Calculated mean nearest-neighbour distance and band gap for crystals that contain calcium

For 13 crystals that contain calcium I computed the mean nearest-neighbour distance and band gap using PW91 as implemented in Quantum ESPRESSO. The values are collected below.

| crystal | structure | mean nearest-neighbour distance (Å) | band gap (eV) |
|---|---|---|---|
| CaLi2GeO4 | I-42m | 1.906 | 4.2 |
| CaTiO3 | cubic perovskite | 2.101 | 1.9 |
| Ba2CaWO6 | I4/m | 2.149 | 2.9 |
| CaHfO3 | cubic perovskite | 2.219 | 3.7 |
| CaCu5 | P6/mmm | 2.575 | 0.0 |
| Ca3SbN | Pm-3m | 2.631 | 0.4 |
| CaPt5 | P6/mmm | 2.765 | 0.0 |
| CaIn2Si2 | P4mm | 2.812 | 0.0 |
| CaCl2 | fluorite | 2.915 | 4.9 |
| CaBrCl | half-Heusler | 3.012 | 4.4 |
| CaBr2 | fluorite | 3.100 | 3.9 |
| CaCd | CsCl type | 3.320 | 0.0 |
| CaSn3 | Cu3Au type | 3.366 | 0.0 |

There is no clear tendency linking the mean nearest-neighbour distance to the band gap among these crystals. The mean nearest-neighbour distance ranges from 1.906 Å for CaLi2GeO4 to 3.366 Å for CaSn3.